The density of states near the Fermi level, density and lattice parameter a of crystals of space group P-6m2

The following table gathers 18 crystals of space group P-6m2. For each of them, the density of states near the Fermi level, density and lattice parameter a were obtained by calculation with r2SCAN+D3(BJ) in GPAW.

```
crystal     DOS within 0.2 eV of the Fermi level (states/eV per atom)  density (g/cm³)  a (Å)
ZnSiN2                                                          0.255              4.4  3.120
ScTaP2Cl2                                                       0.556              5.2  3.127
TaWS4                                                           0.389              7.3  3.245
TaWSe2S2                                                        0.416              8.2  3.310
TiWSe2S2                                                        0.418              6.4  3.315
TaNbS4                                                          0.830              5.7  3.327
ReMoTe2S2                                                       0.273              7.8  3.387
ReWTe2S2                                                        0.270              8.9  3.390
ZrReTe2S2                                                       0.898              7.3  3.405
TaTeS                                                           0.996              8.3  3.466
TaTlSe4                                                         0.808              8.0  3.562
YTaSe4                                                          1.076              6.5  3.586
NbAlTe2Se2                                                      1.075              6.2  3.642
NbGaTe2Se2                                                      1.088              6.7  3.650
YNbTe2Se2                                                       0.896              6.0  3.906
Zn2PH                                                           0.033              4.3  3.960
CdSnTeSe                                                        0.155              5.1  4.413
MgSnTeSe                                                        0.512              4.1  4.466
```

The density of states near the Fermi level spans a range from 0.033 states/eV per atom for Zn2PH up to 1.088 states/eV per atom for NbGaTe2Se2. If one sorts the table by density of states near the Fermi level, the density shows no clear pattern along the list. Among the 4 crystals that contain niobium, the mean density of states near the Fermi level is 0.972 states/eV per atom. The remaining crystals have a mean of 0.504 states/eV per atom.